Calculated Fermi velocity and density of states near the Fermi level of crystals that contain gallium

For 15 crystals that contain gallium we compute the Fermi velocity and density of states near the Fermi level with r2SCAN+D3(BJ), using VASP, and collect the results in the table below.

| crystal | mean Fermi velocity (×10⁵ m/s) | DOS within 0.2 eV of the Fermi level (states/eV per atom) |
|---|---|---|
| GaCuO2 (I4mm) | 3.56 | 0.47 |
| GaSe (zinc blende) | 4.15 | 0.76 |
| GaTe (zinc blende) | 4.32 | 0.86 |
| GaAgTeSe (R3m) | 4.73 | 0.67 |
| GaAuTeSe (R3m) | 4.76 | 0.61 |
| GaAuIN (R3m) | 6.81 | 0.30 |
| GaS (P6_3/mmc) | 7.02 | 0.33 |
| GaSe (P6_3/mmc) | 7.32 | 0.34 |
| GaS (NiAs type) | 8.07 | 0.28 |
| GaInSe2 (P4/mmm) | 8.39 | 0.36 |
| GaSe (NiAs type) | 8.72 | 0.27 |
| GaTe (NiAs type) | 10.12 | 0.25 |
| GaSe (rock salt) | 10.13 | 0.39 |
| LiGaAg2 (Heusler) | 12.92 | 0.25 |
| GaSb (I-4m2) | 13.05 | 0.35 |

Crystals with a higher Fermi velocity mostly have a lower density of states near the Fermi level. One exception concerns GaSe (rock salt) and GaAuIN: GaSe (rock salt) has the higher Fermi velocity, 10.13 ×10⁵ m/s compared with 6.81 ×10⁵ m/s, but its density of states near the Fermi level, 0.39 states/eV per atom, is higher than the 0.30 states/eV per atom of GaAuIN. Another exception involves GaSb and GaS (NiAs type). Although GaSb has the higher Fermi velocity of the two, 13.05 ×10⁵ m/s compared with 8.07 ×10⁵ m/s, its density of states near the Fermi level (0.35 states/eV per atom) is higher than that of GaS (NiAs type) (0.28 states/eV per atom). In the series GaS (NiAs type) 8.07 ×10⁵ m/s, GaSe (NiAs type) 8.72 ×10⁵ m/s, GaTe (NiAs type) 10.12 ×10⁵ m/s, one element descends its group and the Fermi velocity climbs with every substitution. For the Fermi velocity, GaSb marks the upper end of the table at 13.05 ×10⁵ m/s, and GaCuO2 marks the lower end at 3.56 ×10⁵ m/s.